**Computed surface energy, mean nearest-neighbour distance and ionisation energy for films that contain germanium**

The following table contains calculated surface energy, mean nearest-neighbour distance and ionisation energy for 16 films that contain germanium. The calculations were done with PBE in GPAW.

```
crystal          crystal structure    film  surface energy (J/m²)  mean nearest-neighbour distance (Å)  ionisation energy (eV)
SiGeO4(110)                 C222_1  10.1 Å                   0.99                                1.678                     8.4
SrMoGeO6(11-20)               P312  10.3 Å                   0.59                                1.877                     7.1
Si3GeC2(110)                C222_1   9.1 Å                   1.18                                2.022                     4.6
Mg2Ge(111)            antifluorite   3.7 Å                   0.61                                2.737                     3.5
ZnGeSeC(11-20)                 R3m   3.5 Å                   0.36                                2.023                     5.2
Ge5Te4S(010)                    Cm   4.2 Å                   0.17                                2.691                     4.7
GeSnTeSe(11-20)                R3m   8.5 Å                   0.20                                2.712                     4.8
ZnGeAsP(11-20)                 R3m   8.0 Å                   0.44                                2.383                     4.9
Ba6SiGeI4(010)                Fdd2  10.7 Å                   0.25                                3.323                     2.6
GeSe2(010)                    Fdd2  10.1 Å                   0.20                                2.405                     5.8
GeO2(001)                 P4_32_12   9.1 Å                   1.41                                1.751                     8.1
Ge3C(11-20)                 P6_3mc   3.7 Å                   0.32                                2.029                     4.2
SiGe2C(11-20)                 P3m1   7.2 Å                   0.61                                2.073                     4.7
Ge2N2O(110)                   Imm2  11.8 Å                   1.49                                1.801                     6.8
ZnGeN2(11-20)                 P3m1   6.4 Å                   1.05                                1.866                     5.4
GeTe(001)                     Pnma   6.4 Å                   0.30                                2.694                     4.8
```

The mean nearest-neighbour distance and the surface energy mostly move in opposite directions in this table: a larger mean nearest-neighbour distance usually goes with a lower surface energy. The tendency does not hold for Mg2Ge(111) and Ge3C(11-20). The mean nearest-neighbour distance of Mg2Ge(111) is larger (2.737 Å, against 2.029 Å for Ge3C(11-20)). Its surface energy is higher (0.61 J/m², against 0.32 J/m²). I find a mean surface energy of 1.12 J/m² for the 4 crystals that contain oxygen, and 0.47 J/m² for the rest.